The table lists density, formation energy and mean nearest-neighbour distance for 6 crystals of space group R3m, calculated at the PET-OMAD-S level with UPET.

<table>
<tr><th>crystal</th><th>density (g/cm³)</th><th>formation energy (eV/atom)</th><th>mean nearest-neighbour distance (Å)</th></tr>
<tr><td>Ti2NbN2</td><td>6.37</td><td>-1.533</td><td>2.10</td></tr>
<tr><td>HfNbCN</td><td>10.95</td><td>-1.265</td><td>2.23</td></tr>
<tr><td>Sc2GaInN4</td><td>4.97</td><td>-0.977</td><td>2.04</td></tr>
<tr><td>Zn3Pb2SeS4</td><td>5.47</td><td>-0.544</td><td>2.44</td></tr>
<tr><td>AlGaAsP</td><td>3.91</td><td>-0.409</td><td>2.38</td></tr>
<tr><td>Si7Pb</td><td>3.81</td><td>0.179</td><td>2.38</td></tr>
</table>

A higher formation energy tends to go with a lower density. Counter to this, the density of HfNbCN (10.95 g/cm³) is higher than that of Ti2NbN2 (6.37 g/cm³), although HfNbCN has the higher formation energy (-1.265 eV/atom against -1.533 eV/atom). A mean formation energy of -1.258 eV/atom holds for the 3 crystals that contain nitrogen, compared with -0.258 eV/atom for the others.